**Computed maximum gap near the Fermi level and maximum atomic spin moment for point defects in crystals that contain oxygen**

Below are 9 point defects in crystals that contain oxygen with their maximum gap near the Fermi level and maximum atomic spin moment. The values come from calculations with WC, run in Quantum ESPRESSO. The crystal structures used here were relaxed beforehand with PBE.

| crystal | crystal structure | defect | max. gap near the Fermi level (eV) | max. spin moment of an atom (μB) |
|---|---|---|---|---|
| Ni2SiO4 | spinel | Bi-doped, cell of 28 atoms | 0.5 | 1.56 |
| Ta3SbO10 | Pm | 10% N | 0.7 | 0.70 |
| CoCO3 | R-3c | 25% Cu | 0.9 | 2.59 |
| Li2TaNbO6 | R3 | Ta vacancy, cell of 39 atoms | 2.1 | 0.83 |
| HfSiO4 | Cmmm | Si vacancy, cell of 23 atoms | 2.6 | 0.45 |
| LuTaSi2O8 | I-4 | Si vacancy (site 1 of 2), cell of 23 atoms | 3.0 | 0.64 |
| SrCaW2O8 | I-4 | V-doped, cell of 24 atoms | 3.4 | 0.18 |
| ZrO2 | P4_2/nmc | Y-doped, cell of 24 atoms | 4.0 | 0.07 |
| LuAlO3 | Cm | Lu vacancy (7-fold site), cell of 29 atoms | 4.0 | 0.35 |

The maximum gap near the Fermi level and the maximum atomic spin moment tend to run opposite. A larger maximum gap near the Fermi level usually comes with a smaller maximum atomic spin moment. This does not hold for CoCO3 with 25% Cu and Bi-doped Ni2SiO4. CoCO3 with 25% Cu has the larger maximum gap near the Fermi level of the two, 0.9 eV against 0.5 eV. Its maximum atomic spin moment of 2.59 μB is larger than the 1.56 μB of Bi-doped Ni2SiO4.